For each of 7 crystals that contain manganese, the table records the net spin moment per atom, density, formation energy and mean nearest-neighbour distance as calculated with PW91 in SIESTA.

| crystal | structure | net moment per atom (μB) | density (g/cm³) | formation energy (eV/atom) | mean nearest-neighbour distance (Å) |
|---|---|---|---|---|---|
| MnFeNi2 | Pmmm | 0.00 | 8.24 | -0.081 | 2.511 |
| La2MnGa6 | Fm-3m | 0.30 | 6.71 | -0.551 | 2.712 |
| Li2MnN2 | P-3m1 | 0.60 | 3.71 | -0.670 | 1.964 |
| MnInO3 | P6_3/mmc | 0.80 | 5.96 | -1.714 | 2.004 |
| LiMnPO4 | R-3 | 0.71 | 3.06 | -2.134 | 1.680 |
| LiMnPO4 | Fdd2 | 0.71 | 3.42 | -2.178 | 1.717 |
| LiMnPO4 | I-4 | 0.71 | 2.92 | -2.183 | 1.704 |

A larger net spin moment per atom generally goes with a lower formation energy in this table, with some exceptions. The tendency does not hold for MnInO3 and LiMnPO4 (Fdd2). With a net spin moment per atom of 0.80 μB, MnInO3 exceeds LiMnPO4 (Fdd2) (0.71 μB), while its formation energy of -1.714 eV/atom is higher than the -2.178 eV/atom of LiMnPO4 (Fdd2). Averaged over the 4 crystals that contain oxygen, the net spin moment per atom is 0.73 μB. The remaining crystals average 0.30 μB.